We start from a table of 11 films that contain silicon. The columns give the surface energy and mean nearest-neighbour distance, which were obtained from MACE-MPA-0 calculations run in MACE.

| crystal | crystal structure | film | surface energy (J/m²) | mean nearest-neighbour distance (Å) |
|---|---|---|---|---|
| Sc2TiSiO7(010) | Cm | 4.4 Å | 1.4 | 1.79 |
| Si3GeC2(11-20) | P3m1 | 4.9 Å | 0.9 | 1.91 |
| ZrCo2Si2(100) | I4/mmm | 5.6 Å | 2.4 | 2.34 |
| PdPtSiGe(100) | Pmn2_1 | 7.1 Å | 1.2 | 2.43 |
| Pt2SiGe(100) | Pmn2_1 | 5.5 Å | 1.2 | 2.44 |
| TiWSi2(100) | Pmn2_1 | 6.0 Å | 1.7 | 2.46 |
| LaFePtSi2(100) | I-4m2 | 8.2 Å | 1.3 | 2.46 |
| HfTiSi2(010) | P2_1/m | 7.4 Å | 1.9 | 2.48 |
| LaMnSi(100) | P4/nmm | 4.0 Å | 1.2 | 2.50 |
| HfTiSi4(110) | F222 | 6.3 Å | 2.0 | 2.52 |
| ScVSi2Ge2(010) | Amm2 | 5.4 Å | 1.3 | 2.54 |

The surface energy and the mean nearest-neighbour distance do not seem to follow each other here in any clear way. The mean nearest-neighbour distance ranges from 1.79 Å for Sc2TiSiO7(010) up to 2.54 Å for ScVSi2Ge2(010).